For 10 crystals of two elements, densities of states near the Fermi level were computed at the LDA (VWN) level with FLEUR MaX-R8.1, as listed below. Before the calculations, each structure was relaxed using PBEsol. The mean atomic mass is derived from the composition alone, not from the calculations.

| crystal | structure | mean atomic mass (u) | DOS within 0.2 eV of the Fermi level (states/eV per atom) |
|---|---|---|---|
| Ga3Pb5 | Pmmm | 156 | 0.477 |
| NbCo2 | cubic Laves | 70 | 1.560 |
| GdZn | CsCl type | 111 | 1.032 |
| VPt2 | Immm | 147 | 0.684 |
| MoGe2 | I4/mmm | 80 | 0.252 |
| GeP3 | R-3m | 41 | 0.217 |
| Co5Ru | C2/m | 66 | 1.614 |
| Al3Sn | P6_3/mmc | 50 | 0.513 |
| Fe7Co | Im-3m | 56 | 0.906 |
| Fe3Ge | Cu3Au type | 60 | 0.891 |

The density of states near the Fermi level and the mean atomic mass do not follow each other in any clear way here. For the remaining entries the mean density of states near the Fermi level is 0.581 states/eV per atom, against 1.360 states/eV per atom for the 3 that contain cobalt.